# Project table of films that contain arsenic with surface energy, density of states near the Fermi level and band gap

For this entry we calculated the surface energy, density of states near the Fermi level and band gap of 8 films that contain arsenic, using PBE as implemented in GPAW.

```
crystal        crystal structure    film  surface energy (J/m²)  DOS within 0.2 eV of the Fermi level (states/eV per atom)  band gap (eV)
PdAs2(001)                  Pa-3  12.2 Å                    0.7                                                       0.31           0.00
CoAs(001)                   Pnma  11.7 Å                    1.1                                                       0.49           0.00
AlNi2As(100)              Pmn2_1   3.5 Å                    1.3                                                       0.58           0.00
InAs(001)              rock salt  17.3 Å                    0.3                                                       0.61           0.00
LiCoAs(100)               P4/nmm   9.4 Å                    1.1                                                       0.67           0.00
BaNi2As2(001)               C2/m  11.9 Å                    0.6                                                       0.68           0.00
Nb2AsP(010)                 Imm2   5.2 Å                    2.5                                                       0.94           0.00
Ba2AlAs(010)                Amm2   7.6 Å                    0.6                                                       1.01           0.00
```

As far as this table goes, the density of states near the Fermi level and the surface energy are not related in any obvious way.